## Calculated volume per atom and density for crystals of space group P3m1 that contain tungsten

This page collects the volume per atom and density of 9 crystals of space group P3m1 that contain tungsten, as calculated with EAM in LAMMPS 22 Jul 2025. Unlike the other columns, the mean atomic mass comes straight from the formula rather than from the calculations.

```
crystal    volume per atom (Å³)  density (g/cm³)  mean atomic mass (u)
TaWMo                      16.4           15.513                153.58
TaCoW                      15.3           15.355                141.24
Ti2TaW3                    16.9           13.540                138.03
TaFe8W3                    12.9           12.688                 98.27
Fe8W3Mo                    12.9           11.764                 91.19
TiW                        17.6           10.910                115.85
Co3Ni3WMo                  12.1           10.829                 79.08
Ti2TaCo8W                  13.0            9.936                 77.67
TaAl2W                     17.5            9.921                104.69
```

- Broadly speaking, crystals whose mean atomic mass is higher mostly have a higher density too.
- This does not hold for TiW and TaFe8W3. The mean atomic mass of TiW is higher (115.85 u against 98.27 u), but its density of 10.910 g/cm³ is lower than the 12.688 g/cm³ of TaFe8W3.
- Although the atoms of TiW are heavier, it is the less dense of the two because they take up more room (17.6 Å³ per atom against 12.9 Å³ for TaFe8W3).
- TaAl2W and Fe8W3Mo go against the tendency as well. With 104.69 u, TaAl2W has the higher mean atomic mass (the figure for Fe8W3Mo is 91.19 u), but at 9.921 g/cm³ its density is lower than that of Fe8W3Mo, 11.764 g/cm³.
- The lower density of TaAl2W comes from the room its atoms take up. They occupy 17.5 Å³ each, compared with 12.9 Å³ in Fe8W3Mo, which more than offsets their greater mass.
- The density is highest for TaWMo and lowest for TaAl2W, at 15.513 g/cm³ and 9.921 g/cm³ respectively.